Band gap and effective hole mass of crystals of three elements

Calculated values, rev-vdW-DF2 in CP2K: band gap and effective hole mass for 15 crystals of three elements, one row per crystal. I used structures relaxed beforehand with PBE+D3(BJ).

```
crystal    structure  band gap (eV)  hole mass (mₑ)
Pd3P2S8        P-3m1           1.35           1.199
Ga4SeS3        P-6m2           1.10           0.314
Ga3InS4         P3m1           1.04           0.315
In2PI            R3m           0.88           0.494
Zn2PI            R3m           0.80           0.216
GaInS2           R3m           0.73           0.257
Mo5Te3Se7         Cm           0.68           0.969
AlB7P8         P-6m2           0.64           0.463
PtSnS4          P2/m           0.64           0.441
AlB7As8        P-6m2           0.49           0.387
ZnSnSe2          R3m           0.41           0.246
Sn3Se5S         P3m1           0.38           0.552
ZrSeS           P3m1           0.38           0.312
In3Se2S           Cm           0.33           0.117
Hf2TiS6         C2/m           0.31           0.570
```

There is no clear trend linking the band gap to the effective hole mass across these rows. The effective hole mass of Pd3P2S8, 1.199 mₑ, is the largest effective hole mass here, while that of In3Se2S, 0.117 mₑ, is the smallest effective hole mass.